Let us work through a set of 13 crystals that contain phosphorus. Their volume per atom and maximum zone-centre phonon frequency without LO shift were calculated with Quantum ESPRESSO at the PBE level and are listed below. One column is different: the mean atomic mass is simply taken from the formula of each crystal.

```
crystal    structure  volume per atom (Å³)  max. phonon at Γ, no LO shift (cm⁻¹)  mean atomic mass (u)
In3As2P         P3m1                  28.5                                 292.4                    88
TaNbP2            Cm                  16.0                                 415.0                    84
AlIn2SbP2      I-4m2                  27.2                                 364.2                    73
Na2AuP          Cmcm                  22.2                                 330.8                    68
Mg2PI           P3m1                  25.7                                 306.6                    52
Al3SbP2         P3m1                  23.7                                 423.7                    44
Ga4PN3         P-43m                  13.8                                 534.2                    44
Mg2PBr          P3m1                  23.4                                 321.4                    40
Ca3PCl3        Pm-3m                  26.6                                 259.5                    37
Ti2PN           R-3m                  12.4                                 508.4                    35
Ca2SbPO6       Fm-3m                  12.2                                 769.9                    33
Mg2PCl          P3m1                  22.1                                 337.6                    29
AlBP2          P-4m2                  16.0                                 656.5                    25
```

Of all the crystals listed, Ca2SbPO6 has the highest maximum zone-centre phonon frequency without LO shift, 769.9 cm⁻¹, while Ca3PCl3 has the lowest, 259.5 cm⁻¹. As a rule, a higher maximum zone-centre phonon frequency without LO shift tends to come with a smaller volume per atom in this table, though not in every case. A departure from this is found for AlIn2SbP2 and Mg2PBr. Although the maximum zone-centre phonon frequency without LO shift of AlIn2SbP2 is higher (364.2 cm⁻¹ versus 321.4 cm⁻¹), its volume per atom is larger (27.2 Å³ versus 23.4 Å³). Likewise, compare Al3SbP2 with Mg2PCl. Although Al3SbP2 has the higher maximum zone-centre phonon frequency without LO shift of the two (423.7 cm⁻¹ against 337.6 cm⁻¹), its volume per atom is larger (23.7 Å³ against 22.1 Å³). Splitting the table helps here. The 3 crystals that contain magnesium average 321.9 cm⁻¹ in maximum zone-centre phonon frequency without LO shift, while the rest average 455.5 cm⁻¹. A simple case is Mg2PCl 337.6 cm⁻¹, Mg2PBr 321.4 cm⁻¹, Mg2PI 306.6 cm⁻¹. Moving down the group, the maximum zone-centre phonon frequency without LO shift decreases at every step.